I've put the volume per atom, density and density of states near the Fermi level of 8 crystals of space group P2/m into the table below. The figures come from PBE calculations run in GPAW 26.7.0.

<table>
<tr><th>crystal</th><th>volume per atom (Å³)</th><th>density (g/cm³)</th><th>DOS within 0.2 eV of the Fermi level (states/eV per atom)</th></tr>
<tr><td>CuAu3Sn4</td><td>22.7</td><td>10.3</td><td>0.4</td></tr>
<tr><td>Cu3AuSn4</td><td>20.5</td><td>8.7</td><td>0.3</td></tr>
<tr><td>TaMo7</td><td>16.0</td><td>11.0</td><td>0.6</td></tr>
<tr><td>TiMo7</td><td>15.8</td><td>9.5</td><td>0.6</td></tr>
<tr><td>RuW3</td><td>15.6</td><td>17.3</td><td>0.9</td></tr>
<tr><td>NiPtMo2</td><td>14.5</td><td>12.7</td><td>1.1</td></tr>
<tr><td>ZrHf2NbN4</td><td>11.6</td><td>10.7</td><td>0.4</td></tr>
<tr><td>HfTi2TaN4</td><td>10.5</td><td>10.1</td><td>0.4</td></tr>
</table>

The density is highest for RuW3, at 17.3 g/cm³, and lowest for Cu3AuSn4, at 8.7 g/cm³. If you compare two crystals, the one with the higher density usually has the higher density of states near the Fermi level as well. There are exceptions, such as ZrHf2NbN4 compared with TiMo7. The density is higher for ZrHf2NbN4, at 10.7 g/cm³ rather than 9.5 g/cm³, and yet the density of states near the Fermi level is lower, at 0.4 states/eV per atom rather than 0.6 states/eV per atom.